Data brief: minimum direct gap and effective electron mass of crystals that contain germanium

Calculated values of minimum direct gap and effective electron mass are given for 9 crystals that contain germanium. The calculations used WC in Quantum ESPRESSO 7.5. The geometries used were relaxed with PBEsol in advance. The mean atomic mass column follows directly from each formula and was not calculated.

```
crystal,structure,minimum direct gap (eV),electron mass (mₑ),mean atomic mass (u)
SiGe,P-3m1,0.6,0.21,50.4
LiGeBO4,I-4,5.0,0.58,22.1
Ge2PbC3,P3m1,0.7,0.11,64.7
ZrGeO4,P-4m2,1.1,0.26,38.0
HfGeO4,P-42_1m,2.5,0.42,52.5
ZrGeO4,Cmmm,1.3,0.36,38.0
Mg2GeSnO6,R3,3.3,0.31,33.6
GeO2,P3_221,3.4,0.40,34.9
LiGeBSe4,I-4,2.1,0.65,58.0
```

The minimum direct gap and the effective electron mass broadly move together: crystals with a larger minimum direct gap generally have a larger effective electron mass. Compare GeO2 with LiGeBSe4: the minimum direct gap is 3.4 eV against 2.1 eV, so larger for GeO2, while the effective electron mass of GeO2 is smaller, 0.40 mₑ against 0.65 mₑ. The effective electron mass of LiGeBSe4 is the largest in the table, at 0.65 mₑ, and that of Ge2PbC3 the smallest, at 0.11 mₑ.